## Crystals that contain titanium and their calculated densities

The table below lists the densities of 18 crystals that contain titanium, calculated with r2SCAN in VASP 6.6.1. The mean atomic mass listed in the table follows from the composition and requires no calculation.

| crystal | structure | mean atomic mass (u) | density (g/cm³) |
|---|---|---|---|
| Ti2PtW | P4/mmm | 118.7 | 12.7 |
| ZrTi2VO8 | Cm | 30.5 | 4.0 |
| TiPd | R-3m | 77.1 | 8.2 |
| TiWC2 | P-6m2 | 63.9 | 8.9 |
| TiAl2Ru3 | P4/mmm | 67.5 | 8.2 |
| Zr2TiNbSi8 | Amm2 | 45.7 | 4.8 |
| Ti2Ta2NbVSi12 | C2 | 52.1 | 6.2 |
| TiV3Mo8 | P-4m2 | 80.7 | 8.2 |
| Ti2CoPtSi4 | Pm | 57.8 | 6.8 |
| ScTi | Pmma | 46.4 | 3.7 |
| Ti7CN6 | R-3m | 30.8 | 5.3 |
| Ti5NiPd2Si8 | Pm | 46.0 | 5.3 |
| TiNbO4 | I-4m2 | 34.1 | 4.6 |
| TiSiO4 | I-4 | 23.3 | 1.9 |
| Ti2CS | P6_3/mmc | 35.0 | 4.6 |
| TiMoS3 | P2_1/m | 48.0 | 4.7 |
| Hf5TiCr2N8 | I4/mmm | 72.3 | 11.1 |
| Ti3NiPt2Ge3 | I-4m2 | 90.0 | 9.0 |

The highest density in the table is that of Ti2PtW, at 12.7 g/cm³, whereas TiSiO4, at 1.9 g/cm³, has the lowest. In general, a higher density is accompanied by a higher mean atomic mass. An exception is Ti7CN6: its density (5.3 g/cm³) is higher than that of ScTi (3.7 g/cm³), yet its mean atomic mass (30.8 u) is lower than that of ScTi (46.4 u). The lower density of ScTi relative to Ti7CN6, despite its heavier atoms, follows from its larger volume per atom: 20.7 Å³ for ScTi and 9.6 Å³ for Ti7CN6. Density being the ratio of mean atomic mass to volume per atom, no further explanation is needed. The 3 crystals that contain oxygen have a mean density of 3.5 g/cm³, compared with 7.2 g/cm³ for the remainder.